Computed densities of states near the Fermi level across crystals that contain germanium

Here we look at 10 crystals that contain germanium. Their densities of states near the Fermi level were calculated in VASP with TPSS, and the table below shows the results. Before these calculations, all structures were relaxed with a different method, LDA. Keep in mind that the mean atomic mass needs no calculation at all: the formula alone determines it.

```
crystal	structure	mean atomic mass (u)	DOS within 0.2 eV of the Fermi level (states/eV per atom)
ZrNbSiGe	Pmm2	71.2	0.475
GeC	rock salt	42.3	0.392
Si3Ge3C2	P3m1	40.8	0.212
GePb5C4	R3m	115.7	0.185
GePb2C	Pmn2_1	124.8	0.136
Si2GeC	Pmn2_1	35.2	0.126
Cd4GeTe2S3	I4mm	87.4	0.124
InGeBiS4	I-4m2	75.0	0.105
GeSn2C	Pmn2_1	80.5	0.083
Si2Ge3C	Imm2	47.7	0.060
```

Of all the crystals here, ZrNbSiGe has the highest density of states near the Fermi level (0.475 states/eV per atom), while Si2Ge3C has the lowest (0.060 states/eV per atom). For this set of crystals, the mean atomic mass neither rises nor falls in any recognisable way with the density of states near the Fermi level. Si2GeC and Cd4GeTe2S3 have nearly equal densities of states near the Fermi level, 0.126 states/eV per atom and 0.124 states/eV per atom, yet quite different mean atomic masses, 35.2 u and 87.4 u. Calculations of this kind do not show whether all of these crystals can actually be made, and some of them exist only on paper.